**Films that contain calcium: work function and mean nearest-neighbour distance**

Below are 10 films that contain calcium with their work function and mean nearest-neighbour distance, all computed at the PBE level using VASP.

```
crystal         crystal structure                    film  work function (eV)  mean nearest-neighbour distance (Å)
CaNi2As2(100)              I4/mmm                   8.2 Å                4.09                                 2.45
CaPd2As2(100)              I4/mmm                   6.5 Å                4.07                                 2.61
SrCaSi4(11-20)                  –  8 Å, Sr at the surface                3.33                                 2.64
Ca2MgPdPt(100)               Imm2                   8.7 Å                3.23                                 2.74
CaLi2Si(110)               P4/mmm                   7.5 Å                3.11                                 2.76
Ca2LaY(0001)                    –  9 Å, Ca at the surface                2.98                                 3.55
BaCaSi4(11-20)                  –  8 Å, Ba at the surface                2.88                                 2.63
CaLa5(010)                   C2/m                   7.5 Å                2.79                                 3.57
CaAg(010)                    Cmcm                  17.1 Å                2.70                                 3.03
Ca2ZnSn(010)                 Amm2                   4.4 Å                2.35                                 2.86
```

As the mean nearest-neighbour distance rises, the work function mostly drops, though not in every case. Ca2MgPdPt(100) runs against this trend: its mean nearest-neighbour distance is larger than that of BaCaSi4(11-20) (2.74 Å against 2.63 Å), yet its work function, at 3.23 eV, is larger than the 2.88 eV of BaCaSi4(11-20).